### A table of maximum atomic spin moment and density of states near the Fermi level for films with (001) faces

To get a feel for how such data can be read, we start from a table of 15 films with (001) faces. Their maximum atomic spin moment and density of states near the Fermi level were calculated with PBE in VASP. The structures used here were not relaxed with the same method but had been relaxed beforehand with PBEsol.

| crystal | crystal structure | film | max. spin moment of an atom (μB) | DOS within 0.2 eV of the Fermi level (states/eV per atom) |
|---|---|---|---|---|
| Ni(001) | fcc | 3.5 Å | 0.692 | 1.6 |
| CoNi2CuIr(001) | – | 12 Å, Ir at the surface | 1.663 | 1.3 |
| Co3Rh(001) | – | 14 Å, Rh at the surface | 1.648 | 1.4 |
| Co(001) | fcc | 6.9 Å | 1.810 | 1.2 |
| FeF2(001) | rutile | 4.2 Å | 3.783 | 0.7 |
| FeOsMoB4(001) | – | 12 Å, Os at the surface | 0.612 | 0.5 |
| Cd3Fe2O5(001) | – | 12 Å, Fe at the surface | 3.639 | 0.8 |
| CoCu(001) | P2/m | 18.2 Å | 1.656 | 0.9 |
| VO2(001) | P4_2/mnm | 4.2 Å | 0.774 | 0.3 |
| CoNiRh2(001) | – | 8 Å, Ni at the surface | 1.859 | 1.5 |
| Mn2AlGaGe2(001) | – | 12 Å, Ga at the surface | 2.125 | 0.5 |
| MnTe2(001) | Pa-3 | 12.6 Å | 3.198 | 0.8 |
| FeCo2(001) | I4/mmm | 21.3 Å | 2.481 | 1.0 |
| MnSi(001) | P2_13 | 6.7 Å | 2.711 | 0.6 |
| MnAlGe(001) | P4/nmm | 17.5 Å | 2.062 | 0.5 |

Reading down the column, we find that the maximum atomic spin moment is largest for FeF2(001), at 3.783 μB, and smallest for FeOsMoB4(001), at 0.612 μB. If we compare the density of states near the Fermi level with the maximum atomic spin moment, no clear pattern appears in these data.